For 9 crystals with the zinc-blende structure, the density and volume per atom were calculated in VASP at the r2SCAN level and are listed below. Unlike the other columns, the mean atomic mass is taken from the formula rather than calculated.

| crystal | density (g/cm³) | mean atomic mass (u) | volume per atom (Å³) |
|---|---|---|---|
| BeS | 2.36 | 20.5 | 14.46 |
| PdSi | 5.64 | 67.3 | 19.81 |
| LaO | 5.69 | 77.5 | 22.59 |
| YSe | 4.30 | 83.9 | 32.38 |
| NiSb | 6.64 | 90.2 | 22.57 |
| GaSb | 5.51 | 95.7 | 28.87 |
| GeTe | 4.41 | 100.1 | 37.70 |
| BiP | 5.88 | 120.0 | 33.89 |
| GaBi | 7.22 | 139.4 | 32.04 |

Where mean atomic mass is higher, volume per atom is usually larger too. Against the tendency, GaSb shows a higher mean atomic mass than YSe (95.7 u vs. 83.9 u), while its volume per atom is smaller (28.87 Å³ vs. 32.38 Å³). At the top of the volume per atom range sits GeTe with 37.70 Å³. At the bottom is BeS with 14.46 Å³.